Each row is one of 6 crystals of space group P6_3/mmc. The columns give the minimum optical phonon frequency and Fermi velocity. These were calculated in GPAW with PBEsol.

<table>
<tr><th>crystal</th><th>min. optical phonon at Γ (cm⁻¹)</th><th>mean Fermi velocity (×10⁵ m/s)</th></tr>
<tr><td>TaGe</td><td>32.1</td><td>4.2</td></tr>
<tr><td>Ag</td><td>53.1</td><td>13.5</td></tr>
<tr><td>TaSn</td><td>−53.9</td><td>3.0</td></tr>
<tr><td>NbC</td><td>241.6</td><td>5.9</td></tr>
<tr><td>AlC</td><td>148.1</td><td>4.9</td></tr>
<tr><td>Sr</td><td>29.1</td><td>2.4</td></tr>
</table>

The largest value of the Fermi velocity is 13.5 ×10⁵ m/s, for Ag. The smallest is 2.4 ×10⁵ m/s, for Sr. Crystals with a higher Fermi velocity mostly have a higher minimum optical phonon frequency. Ag is an exception. Its Fermi velocity is higher than that of NbC (13.5 ×10⁵ m/s against 5.9 ×10⁵ m/s). But its minimum optical phonon frequency is lower: 53.1 cm⁻¹ against 241.6 cm⁻¹.

Negative entries in the phonon table are imaginary frequencies. Where one appears, the structure is not stable in this form.